## Crystals that contain tin and their calculated volume per atom and density

Using UPET 0.3.1 with PET-MAD-S 1.6, we computed the volume per atom and density of 13 crystals that contain tin, and the table reports the results. Only the mean atomic mass is not a computed quantity here, as it is determined by the formula.

```
crystal	structure	volume per atom (Å³)	density (g/cm³)	mean atomic mass (u)
K2SnCl6	P4/mnc	28.01	2.698	46
Si6SnC3	Cm	13.82	3.885	32
Zn2SnS3	I4/mmm	18.99	5.037	58
Si3SnO8	Pmm2	8.87	5.163	28
SiSn2C5	P3m1	12.25	5.514	41
Si3Sn9O16	C222	14.35	5.821	50
Ge3SnTe2Se2	Pmmm	25.94	6.000	94
Sn2SN2	P6_3/mmc	14.91	6.625	59
CdSnTe2	R-3m	30.22	6.681	122
SnPbTeSe	Pc	32.84	6.732	133
Hf2SnN4	Imma	13.12	9.617	76
PtSn2	Pnnm	23.19	10.323	144
HfSn	Pnma	22.43	11.003	149
```

The density and the mean atomic mass broadly rise together: a higher density usually goes with a higher mean atomic mass. Compared with K2SnCl6, Si3SnO8 has a higher density (5.163 g/cm³ versus 2.698 g/cm³) but a mean atomic mass that is lower (28 u versus 46 u), contrary to the general tendency. Density is the mean atomic mass divided by the volume per atom. Compared with Si3SnO8, K2SnCl6 has the heavier atoms but also the larger volume per atom, 28.01 Å³ against 8.87 Å³. The larger volume is what makes K2SnCl6 the less dense crystal. Among these crystals, HfSn has the highest density, 11.003 g/cm³, and K2SnCl6 the lowest, 2.698 g/cm³. Sn2SN2 and CdSnTe2 have nearly the same density, 6.625 g/cm³ and 6.681 g/cm³, but clearly different mean atomic masses, 59 u and 122 u.